## How point defects in crystals that contain tin compare in change in volume per atom and distance to the site's neighbours

The change in volume per atom and distance to the site's neighbours of 9 point defects in crystals that contain tin fill the table below. None of these numbers is measured. VASP 6.6.1 computes them all with PBEsol.

```
crystal       crystal structure                      defect  change in volume (%)  mean distance to neighbours (Å)
Si3Sn                      P3m1  Ga-doped, cell of 36 atoms                -1.234                            2.386
CuAuSn2                    P3m1                    16.7% Bi                 2.418                            2.828
Cu2ZnSnSe4                I-42m  Ag-doped, cell of 32 atoms                 1.593                            2.563
MoSiSn                   P3_212                    16.7% Al                -2.140                            2.741
Hf2Sn2TeS7                   Cm  Sc-doped, cell of 24 atoms                -0.859                            2.559
TiNiSn             half-Heusler  La-doped, cell of 24 atoms                 4.803                            2.686
ZnCdCu4Sn2S8              P-42m   V-doped, cell of 32 atoms                -2.128                            2.245
Si7Sn                     I-42m  Co-doped, cell of 32 atoms                -1.408                            2.207
SnSiO4                     P2_1                     6.25% F                 3.540                            1.915
```

In these crystals, the change in volume per atom does not follow the distance to the site's neighbours in any clear way.